# Computed density, formation energy and mean nearest-neighbour distance for crystals that contain gallium

This entry collects 15 crystals that contain gallium. For each one I list the density, formation energy and mean nearest-neighbour distance, calculated in VASP 6.6.1 at the PBEsol level.

```
crystal	structure	density (g/cm³)	formation energy (eV/atom)	mean nearest-neighbour distance (Å)
TaGaO4	I4_1/amd	7.89	-2.4387	1.845
Ga4P3F3	Cm	4.20	-1.2045	2.087
AlGaB2N4	P3m1	4.33	-0.8367	1.674
Zr2GaBiTe2	P-4m2	8.59	-0.7233	2.948
BaSrGa2As2	Pm	5.36	-0.7175	2.799
SrGa2As2	P2_1/c	5.31	-0.6103	2.614
Ga5CuSe8	P-42m	5.32	-0.5319	2.406
GaCuS2	Amm2	4.44	-0.5283	2.262
Al2Ga2Bi2Se9	Pbam	5.46	-0.4521	2.471
Ga2NiPt	P4/mmm	12.27	-0.4483	2.553
AlGaAsP	Pmm2	3.91	-0.4203	2.394
GaInBN3	P3m1	6.10	-0.1692	1.773
GaAgTe2	F-43m	5.92	-0.1336	2.661
AlGaBiP	Pmm2	5.49	-0.0918	2.491
Ga2BAs3	P3m1	5.30	-0.0388	2.259
```

Ga2BAs3 has the highest formation energy in the table (-0.0388 eV/atom), and TaGaO4 has the lowest formation energy (-2.4387 eV/atom). The mean nearest-neighbour distance does not follow the formation energy in any obvious way here.